**Calculated density and band gap of crystals of space group I-42d**

For this exercise we computed the density and band gap of 9 crystals of space group I-42d with WC, using SIESTA, and collected the results in the following table.

| crystal | density (g/cm³) | band gap (eV) |
|---|---|---|
| B2CS | 3.064 | 1.3 |
| GeSe2 | 4.613 | 1.3 |
| ZnSiP2 | 3.386 | 1.2 |
| GaCuS2 | 4.414 | 1.0 |
| GaCuTe2 | 5.848 | 0.3 |
| B2TeC | 5.751 | 0.2 |
| GaCuSe2 | 5.458 | 0.2 |
| ZnSnAs2 | 5.461 | 0.0 |
| La4Sn2Pb | 7.199 | 0.0 |

A useful series is GaCuS2 1.0 eV, GaCuSe2 0.2 eV, GaCuTe2 0.3 eV. Only one element changes, moving down a group, but the band gap neither rises nor falls all the way. On the whole, the density falls as the band gap rises: where the band gap is larger, the density is usually lower. Contrary to this tendency, GaCuTe2 has a larger band gap than ZnSnAs2 (0.3 eV against 0.0 eV), while its density is higher (5.848 g/cm³ against 5.461 g/cm³).